So what's in the table: 18 point defects in crystals that contain oxygen, with distance to the site's neighbours and change in volume per atom for each, worked out using PET-OMat-S in UPET 0.3.1.

| crystal | crystal structure | defect | mean distance to neighbours (Å) | change in volume (%) |
|---|---|---|---|---|
| Ta3VO10 | Pm | 5% Cl | 2.58 | 3.1 |
| LiTaO3 | R3c | Pb-doped, cell of 40 atoms | 2.52 | 5.8 |
| ScGaIn2O6 | R3 | Sr-doped, cell of 40 atoms | 2.45 | 2.4 |
| Sc2Si2O7 | C2/m | 25% Pb | 2.36 | 4.7 |
| Y3TiO6 | P-62m | 8.33% P | 2.32 | 5.6 |
| Ti2O | CdI2 type | 25% V | 2.15 | 0.5 |
| Ba2ZrSnO6 | P4/mmm | 8.33% N | 2.14 | 1.0 |
| Li2CuO2 | Immm | Ag-doped, cell of 25 atoms | 2.14 | 3.0 |
| Li4ZrO4 | Cmcm | 6.25% N | 2.10 | 0.7 |
| NaLiNb2O6 | R3 | Sn-doped, cell of 40 atoms | 2.05 | 0.3 |
| Cu2GeO4 | I4_1/amd | Fe-doped, cell of 28 atoms | 2.05 | -1.9 |
| AlGa2InO6 | Cm | Zn-doped, cell of 30 atoms | 1.94 | 1.0 |
| NaNiO2 | C2/m | 5.56% N | 1.92 | -0.3 |
| AlGaCu2O4 | P-3m1 | Zn-doped, cell of 32 atoms | 1.92 | 0.7 |
| K2Sn2O3 | R-3m | Ga-doped, cell of 28 atoms | 1.91 | -0.7 |
| Zr3HfO8 | P-42m | Ti-doped, cell of 24 atoms | 1.89 | -2.3 |
| MoPbO4 | I4_1/a | Ta-doped, cell of 24 atoms | 1.88 | -0.8 |
| In2Ge2O7 | C2/m | 14.3% N | 1.81 | 1.3 |

Ta3VO10 with 5% Cl has the largest distance to the site's neighbours here, 2.58 Å. At the other end is In2Ge2O7 with 14.3% N, with 1.81 Å. Roughly speaking, crystals with a larger change in volume per atom tend to have a larger distance to the site's neighbours too. One exception is In2Ge2O7 with 14.3% N against Fe-doped Cu2GeO4: In2Ge2O7 with 14.3% N has the larger change in volume per atom (1.3 % versus -1.9 %), but its distance to the site's neighbours is smaller, 1.81 Å versus 2.05 Å.